Calculated values of shear modulus, transverse speed of sound and lattice thermal conductivity at 300 K for crystals of space group R-3c

Here I collect 6 crystals of space group R-3c and give their shear modulus, transverse speed of sound and lattice thermal conductivity at 300 K, each calculated with PET-OMat-S using UPET 0.3.1.

```
crystal	shear modulus (GPa)	transverse speed of sound (km/s)	lattice thermal conductivity at 300 K (W/(m K))
Al2Se3	37	2.9	4.8
Al2S3	51	4.2	9.1
LuBO3	68	3.1	8.2
GaBO3	96	4.5	12.4
LaAlO3	115	4.2	6.9
AlBO3	126	6.0	35.1
```

- Of all the crystals here, AlBO3 has the highest lattice thermal conductivity at 300 K (35.1 W/(m K)), while Al2Se3 has the lowest (4.8 W/(m K)).
- On the whole, the transverse speed of sound is higher where the lattice thermal conductivity at 300 K is higher, though not in every case.
- Compare LuBO3 with LaAlO3. Although LuBO3 has the higher lattice thermal conductivity at 300 K, 8.2 W/(m K) against 6.9 W/(m K), its transverse speed of sound of 3.1 km/s is lower than that of LaAlO3, 4.2 km/s.
- The mean lattice thermal conductivity at 300 K is 18.6 W/(m K) for the 3 crystals that contain boron and 6.9 W/(m K) for all other crystals here.